## Computed electron affinity, ionisation energy and band gap for single layers that contain sulfur

We ran HSE06@PBE in GPAW on 13 single layers that contain sulfur. What came out is the electron affinity, ionisation energy and band gap you see in the table. The structures weren't relaxed with the same method. That was done beforehand with r2SCAN.

| crystal | electron affinity (eV) | ionisation energy (eV) | band gap (eV) |
|---|---|---|---|
| AlGa3In4Se2S6 | 3.9 | 6.65 | 2.753 |
| Al4Se3S | 3.6 | 6.31 | 2.701 |
| GeS | 3.1 | 5.54 | 2.460 |
| PbS | 2.6 | 4.87 | 2.317 |
| SnS | 3.0 | 5.22 | 2.236 |
| W2SeS3 | 3.5 | 5.71 | 2.228 |
| Pb8SeS7 | 2.6 | 4.83 | 2.212 |
| PdS2 | 4.2 | 6.26 | 2.065 |
| ZrPt2Se2S4 | 4.5 | 6.37 | 1.911 |
| Zr2SeS3 | 4.8 | 6.62 | 1.846 |
| Zr3PtSeS7 | 5.2 | 6.70 | 1.546 |
| BiSbS3 | 4.9 | 6.29 | 1.424 |
| Bi2Sb2Te4SeS | 4.3 | 5.43 | 1.174 |

Put the ionisation energy next to the electron affinity. Mostly, when one goes up, so does the other. Here's an exception. The ionisation energy of AlGa3In4Se2S6, 6.65 eV, is higher than the 6.29 eV of BiSbS3. Even so, the electron affinity of AlGa3In4Se2S6 is smaller: 3.9 eV, where BiSbS3 has 4.9 eV. Same thing with Al4Se3S and Bi2Sb2Te4SeS. Look at ionisation energy first. Al4Se3S is at 6.31 eV and Bi2Sb2Te4SeS is at 5.43 eV, so Al4Se3S has the higher ionisation energy. Now electron affinity. Al4Se3S is at 3.6 eV and Bi2Sb2Te4SeS is at 4.3 eV. So the electron affinity of Al4Se3S is smaller.